Values of density of states near the Fermi level and distance to the site's neighbours for selenium-doped crystals

Below are 15 selenium-doped crystals with their density of states near the Fermi level and distance to the site's neighbours. All values were calculated with PBEsol using the unnamed plane-wave code.

```
crystal    crystal structure                             defect  DOS within 0.4 eV of the Fermi level (states/eV per atom)  mean distance to neighbours (Å)
TaWMoS6                    –  Se-doped, sheet, cell of 45 atoms                                                      0.311                            2.559
Zr2CS               P6_3/mmc         Se-doped, cell of 32 atoms                                                      0.219                            2.705
PdTe               NiAs type         Se-doped, cell of 32 atoms                                                      0.497                            2.729
TiC                rock salt         Se-doped, cell of 54 atoms                                                      0.194                            2.347
Zr2CN                   R-3m         Se-doped, cell of 28 atoms                                                      0.268                            2.529
BaZn2P2               I4/mmm         Se-doped, cell of 25 atoms                                                      0.134                            2.622
Sn3P2N2               P2_1/m         Se-doped, cell of 28 atoms                                                      0.133                            2.812
GaTe               rock salt         Se-doped, cell of 32 atoms                                                      0.375                            2.802
Pd4S                 P-42_1c         Se-doped, cell of 40 atoms                                                      0.568                            2.464
Ta2W2CN3                P3m1         Se-doped, cell of 32 atoms                                                      0.278                            2.378
AuSnSb                 P2_13         Se-doped, cell of 24 atoms                                                      0.372                            2.726
In3SbTe2                Immm         Se-doped, cell of 30 atoms                                                      0.309                            2.960
Nb4O5               P4_2/nmc         Se-doped, cell of 36 atoms                                                      0.324                            2.414
MnB2                  P6/mmm         Se-doped, cell of 24 atoms                                                      0.445                            1.981
HfTaNb2S8                  –  Se-doped, sheet, cell of 36 atoms                                                      0.363                            2.588
```

For this set, the density of states near the Fermi level and the distance to the site's neighbours look largely unrelated. On average, the distance to the site's neighbours is 2.830 Å for the 3 crystals that contain tellurium and 2.510 Å for the rest.